# Computed values of density, elastic constant C11, volume per atom and band gap for crystals that contain chlorine

The following table contains calculated density, elastic constant C11, volume per atom and band gap for 13 crystals that contain chlorine. The calculations used PBE as implemented in VASP.

| crystal | density (g/cm³) | C11 (GPa) | volume per atom (Å³) | band gap (eV) |
|---|---|---|---|---|
| LiPdClO6 (P312) | 4.176 | 241 | 10.8 | 1.34 |
| Ca2NCl (P-3m1) | 2.747 | 118 | 19.6 | 2.20 |
| Mg2PCl (P3m1) | 2.169 | 89 | 22.0 | 1.78 |
| Mg2CdAsCl3 (P4/mmm) | 3.550 | 86 | 22.9 | 0.00 |
| ZnPbCl6 (R-3) | 3.901 | 30 | 25.8 | 0.80 |
| InAgPCl (P3m1) | 4.412 | 71 | 27.2 | 0.82 |
| KHgCl3 (cubic perovskite) | 3.776 | 47 | 30.4 | 0.00 |
| Cs2CdCl2F2 (I4/mmm) | 3.778 | 33 | 30.6 | 3.43 |
| KTlCl2 (P-3m1) | 3.875 | 24 | 33.7 | 3.70 |
| CsRbPtBr3Cl3 (R3m) | 4.143 | 16 | 33.8 | 1.67 |
| BaCl2 (fluorite) | 3.399 | 51 | 33.9 | 5.43 |
| Cs2LaAgCl6 (Fm-3m) | 3.536 | 29 | 34.1 | 3.64 |
| Cs2CdCl4 (I4/mmm) | 3.482 | 31 | 35.4 | 3.14 |

Where the elastic constant C11 is higher, the volume per atom is mostly smaller. BaCl2 and ZnPbCl6 are one exception. BaCl2 has the higher elastic constant C11 of the two, 51 GPa compared with 30 GPa, while its volume per atom, 33.9 Å³, is larger than that of ZnPbCl6, 25.8 Å³.